The gap between filled and empty levels and maximum atomic spin moment shown here were calculated for 11 vanadium-doped crystals with VASP at the HSE06 level. The calculations start from structures that had already been relaxed with r2SCAN.

| crystal | crystal structure | defect | gap between filled and empty levels (eV) | max. spin moment of an atom (μB) |
|---|---|---|---|---|
| Si2N2O | Cmc2_1 | V-doped, cell of 40 atoms | 3.00 | 1.0 |
| HgTe | P3_221 | V-doped, cell of 24 atoms | 1.09 | 2.6 |
| ZrSiC2 | P3m1 | V-doped, cell of 32 atoms | 0.00 | 0.1 |
| HfSiO4 | I4_1/amd | V-doped, cell of 48 atoms | 2.71 | 0.9 |
| GaCuSe2 | I-42d | V-doped, cell of 32 atoms | 1.63 | 2.0 |
| InGaZnO4 | R3m | V-doped, cell of 28 atoms | 1.90 | 1.9 |
| GaN | zinc blende | V-doped, cell of 32 atoms | 2.11 | 1.8 |
| CdTe | P3_121 | V-doped, cell of 24 atoms | 1.10 | 2.7 |
| ZnS | P6_3mc | V-doped, cell of 48 atoms | 1.51 | 2.5 |
| Cu2HgSnS4 | I-42m | V-doped, cell of 32 atoms | 1.06 | 1.3 |
| CdSiP2 | I-42d | V-doped, cell of 40 atoms | 1.32 | 2.5 |

Compared crystal by crystal, maximum atomic spin moment and gap between filled and empty levels follow no recognizable pattern. V-doped Si2N2O has the largest gap between filled and empty levels in the table (3.00 eV), and V-doped ZrSiC2 has the smallest gap between filled and empty levels (0.00 eV).